# Films that contain sulfur compared by ionisation energy, electron affinity, minimum direct gap and surface energy

Here we compare 12 films that contain sulfur. We calculate their ionisation energy, electron affinity, minimum direct gap and surface energy with PBEsol, using VASP 6.6.1.

\begin{tabular}{lrrrrrr}
\hline
crystal & crystal structure & film & ionisation energy (eV) & electron affinity (eV) & minimum direct gap (eV) & surface energy (J/m²) \\
\hline
CsLuS2(11-20) & P6\_3/mmc & 5.9 Å & 3.8 & 2.0 & 1.9 & 0.7 \\
CaSO4(110) & F-43m & 12.0 Å & 7.3 & 2.4 & 4.9 & 0.2 \\
NaLuS2(11-20) & R-3m & 3.9 Å & 5.8 & 2.7 & 3.0 & 0.7 \\
Na4SnS4(001) & P-42\_1c & 3.5 Å & 5.6 & 3.4 & 2.3 & 0.3 \\
LiGaS2(010) & Pna2\_1 & 3.9 Å & 6.6 & 3.4 & 3.2 & 0.5 \\
Zn3TeSeS(11-20) & P3m1 & 6.0 Å & 5.6 & 3.7 & 2.0 & 0.4 \\
CuAgS(100) & Cmcm & 5.8 Å & 5.5 & 3.8 & 1.6 & 0.4 \\
SnPbSeS(11-20) & P3m1 & 8.2 Å & 4.5 & 3.9 & 1.0 & 0.3 \\
Zn4HgS5(11-20) & R3m & 5.8 Å & 5.9 & 4.0 & 2.0 & 0.5 \\
MgZn2HgS4(11-20) & P3m1 & 7.8 Å & 6.1 & 4.1 & 2.0 & 0.4 \\
CdSO4(100) & Pmn2\_1 & 9.8 Å & 7.7 & 4.7 & 3.3 & 0.4 \\
TaCuS3(001) & Pnma & 5.8 Å & 5.4 & 5.1 & 0.4 & 0.2 \\
\hline
\end{tabular}

On the whole, the crystals with the higher ionisation energy also have the larger minimum direct gap. Zn4HgS5(11-20) and Na4SnS4(001) break the tendency. The ionisation energy is higher for Zn4HgS5(11-20) (5.9 eV, against 5.6 eV), while the minimum direct gap is smaller for Zn4HgS5(11-20) (2.0 eV, against 2.3 eV).